# On the minimum optical phonon frequency, formation energy and maximum zone-centre phonon frequency without LO shift of crystals of space group P3m1

In the table that follows, 10 crystals of space group P3m1 are listed together with their minimum optical phonon frequency, formation energy and maximum zone-centre phonon frequency without LO shift. These values were not measured but calculated, with PBEsol in CP2K.

```
crystal,min. optical phonon at Γ (cm⁻¹),formation energy (eV/atom),"max. phonon at Γ, no LO shift (cm⁻¹)"
Pb2SbCl,49.25,-0.3786,130.4
Hg4TeSe2S,16.23,-0.1574,240.7
Hg2SeS,21.59,-0.1955,244.2
CdHgSeS,27.24,-0.3985,256.2
SiSn3,34.52,0.1461,313.5
SiGe2Pb,27.76,0.2806,355.0
CdGeSbN,57.59,0.2796,604.5
Al3P2N,87.98,-0.6024,656.4
HfZnN2,97.98,-1.2044,700.3
SiC3,324.66,0.4378,1107.4
```

Across these crystals, the formation energy did not follow the maximum zone-centre phonon frequency without LO shift in any recognisable way. Crystals that contain silicon, of which there were 3, had a mean formation energy of 0.2882 eV/atom, compared with -0.3796 eV/atom for all others.